**Computed gap between filled and empty levels and defect formation energy for a set of point defects in crystals that contain tin**

Listed below are 6 point defects in crystals that contain tin together with their gap between filled and empty levels and defect formation energy. Each value comes from a calculation with HSE06 in VASP.

| crystal | crystal structure | defect | gap between filled and empty levels (eV) | defect formation energy (eV) |
|---|---|---|---|---|
| Si3Sn3N8 | C2 | N vacancy (site 3 of 4), cell of 27 atoms | 0.95 | 3.2 |
| CdSiSnO5 | C2/c | Si-on-Sn antisite, cell of 48 atoms | 3.93 | −2.4 |
| Si5SnN8 | Pm | Si vacancy (site 2 of 5), cell of 27 atoms | 3.15 | 7.9 |
| Mg2SnPbSe4 | Pmm2 | Pb-on-Sn antisite, cell of 32 atoms | 1.29 | −0.4 |
| Si4GeSnC4 | I-4 | Si-on-Sn antisite, cell of 40 atoms | 1.71 | −1.0 |
| SiGe4SnN8 | I-4 | Si-on-Ge antisite, cell of 28 atoms | 3.28 | −2.3 |

The highest defect formation energy in the table belongs to the Si vacancy in Si5SnN8 (7.9 eV), and the lowest belongs to the Si-on-Sn antisite in CdSiSnO5 (−2.4 eV). In most cases, a higher defect formation energy goes together with a smaller gap between filled and empty levels. Compare the Si vacancy in Si5SnN8 and the Pb-on-Sn antisite in Mg2SnPbSe4: the defect formation energy is higher for the Si vacancy in Si5SnN8 (7.9 eV as opposed to −0.4 eV), yet the gap between filled and empty levels of the Si vacancy in Si5SnN8 is larger, at 3.15 eV against 1.29 eV. Of the crystals in the table, 3 contain nitrogen. Their mean defect formation energy is 2.9 eV, while the remaining crystals average −1.3 eV. The defects are neutral, and their energies are given for atoms exchanged with the pure elements.